The rows hold 6 films with (110) faces. Their ionisation energy, band gap and electron affinity are calculated values, obtained with PBE+D3(BJ) in VASP. The structures were relaxed beforehand with r2SCAN.

| crystal | crystal structure | film | ionisation energy (eV) | band gap (eV) | electron affinity (eV) |
|---|---|---|---|---|---|
| Sr2SeS(110) | P4/mmm | 15.5 Å | 4.55 | 2.38 | 2.171 |
| NaLiSiH6(110) | F-43m | 7.5 Å | 4.59 | 1.73 | 2.857 |
| H4BrN(110) | P-43m | 14.0 Å | 5.54 | 3.75 | 1.794 |
| CuPN2(110) | I-42d | 6.2 Å | 5.57 | 1.52 | 4.055 |
| AlP(110) | zinc blende | 13.5 Å | 5.68 | 1.11 | 4.573 |
| Li2SiO3(110) | Cmc2_1 | 4.6 Å | 6.45 | 4.04 | 2.416 |

Sort the rows by electron affinity, and the band gap mostly falls. Li2SiO3(110) breaks the tendency. With 2.416 eV, its electron affinity is larger than the 2.171 eV of Sr2SeS(110). Its band gap of 4.04 eV is larger than the 2.38 eV of Sr2SeS(110). The largest band gap belongs to Li2SiO3(110) (4.04 eV), and the smallest band gap to AlP(110) (1.11 eV).